### Calculated maximum atomic spin moment, work function and mean nearest-neighbour distance of films that contain cerium

The table lists the calculated maximum atomic spin moment, work function and mean nearest-neighbour distance of 9 films that contain cerium, obtained with PBEsol in VASP.

| crystal | crystal structure | film | max. spin moment of an atom (μB) | work function (eV) | mean nearest-neighbour distance (Å) |
|---|---|---|---|---|---|
| CeTe(001) | – | 12 Å, Te at the surface | 1.0 | 3.12 | 3.087 |
| Ce2PTe(001) | – | 12 Å, P at the surface | 1.0 | 3.02 | 2.930 |
| Ce2TeS(001) | – | 12 Å, S at the surface | 1.2 | 2.41 | 2.924 |
| CeSi(010) | Pnma | 3.8 Å | 0.9 | 2.83 | 2.656 |
| Ce2SeO2(0001) | – | 12 Å, Se at the surface | 0.8 | 5.39 | 2.505 |
| CeNi2As2(100) | I4/mmm | 8.0 Å | 0.7 | 4.14 | 2.422 |
| CeFeSi(100) | P4/nmm | 10.0 Å | 0.0 | 3.24 | 2.415 |
| Ce2O3(0001) | – | 12 Å, O at the surface | 0.9 | 2.62 | 2.356 |
| CeNi2B2C(100) | I4/mmm | 5.4 Å | 0.7 | 3.91 | 1.828 |

Among these crystals the maximum atomic spin moment is largest for Ce2TeS(001) (1.2 μB) and smallest for CeFeSi(100) (0.0 μB). Maximum atomic spin moment and mean nearest-neighbour distance tend to rise together, a larger maximum atomic spin moment mostly going with a larger mean nearest-neighbour distance.

Although the maximum atomic spin moment of Ce2O3(0001) is larger than that of CeNi2As2(100) (0.9 μB against 0.7 μB), its mean nearest-neighbour distance is smaller (2.356 Å against 2.422 Å). Crystals that contain tellurium, 3 in number, average a maximum atomic spin moment of 1.1 μB, the others 0.7 μB.